Density, volume per atom and formation energy of crystals of space group C222

The table below lists the density, volume per atom and formation energy of 12 crystals of space group C222, all calculated with MACE-MPA-0 in MACE 0.3.16.

```
crystal      density (g/cm³)  volume per atom (Å³)  formation energy (eV/atom)
Cr2MoSi6               5.403                12.582                     -0.3749
W2MoSi6                8.697                13.411                     -0.3539
Zr2HfTiO8              5.300                14.015                     -3.4709
Ti2CO6                 2.475                15.188                     -2.4433
Al8Cu2AgPt             5.585                16.002                     -0.2496
Mg12Co5Ni              3.457                17.212                      0.0037
ZrGe2O6                3.083                19.898                     -2.2398
NiPdSn8                7.729                23.950                     -0.1754
Al3In3As4P2            4.303                25.308                     -0.3694
ScGe2Sb3Se8            5.420                25.982                     -0.3952
Zr2HfTiSe8             5.387                26.729                     -1.1096
Ge2BiSb3Se8            5.924                27.057                     -0.1795
```

The volume per atom spans the range from 12.582 Å³ for Cr2MoSi6 to 27.057 Å³ for Ge2BiSb3Se8. The formation energy does not follow the volume per atom in any clear way across these crystals. If we split the table into the 3 crystals that contain selenium and the rest, the mean volume per atom comes out at 26.589 Å³ and 17.507 Å³ respectively.